For this part of the work we calculated the lattice parameter c and volume per atom of 8 crystals of the NiAs type that contain platinum, using PET-OMat-S as implemented in UPET, and the results are collected in the table below.

```
crystal  c (Å)  volume per atom (Å³)
PtAs     5.543                18.280
BaPt     5.528                31.589
PtPb     5.526                23.246
CoPt     8.555                13.584
PtSn     5.495                20.802
PtSi     5.329                16.077
PtTe     5.649                22.241
AgPt     9.537                16.413
```

Among these crystals, BaPt has the largest volume per atom, at 31.589 Å³, while CoPt has the smallest, at 13.584 Å³. The lattice parameter c and the volume per atom do not appear to be connected in any clear way for these crystals.